Crystals of space group R3c: densities

The table lists the densities of 8 crystals of space group R3c, calculated with MACE-MPA-0+D3(BJ) in MACE. The column for mean atomic mass is derived from the formula, not from the calculations.

```
crystal  density (g/cm³)  mean atomic mass (u)
AlBiO3              8.37                 56.79
ScInO3              5.57                 41.55
AlGaO3              5.25                 28.94
TiZnO3              5.13                 32.25
ScGaO3              5.03                 32.54
NbAgS3              5.00                 59.39
GaInS3              4.65                 56.14
ScAlO3              4.07                 23.99
```

For these crystals, knowing the density says little about the mean atomic mass. The density is highest for AlBiO3 and lowest for ScAlO3.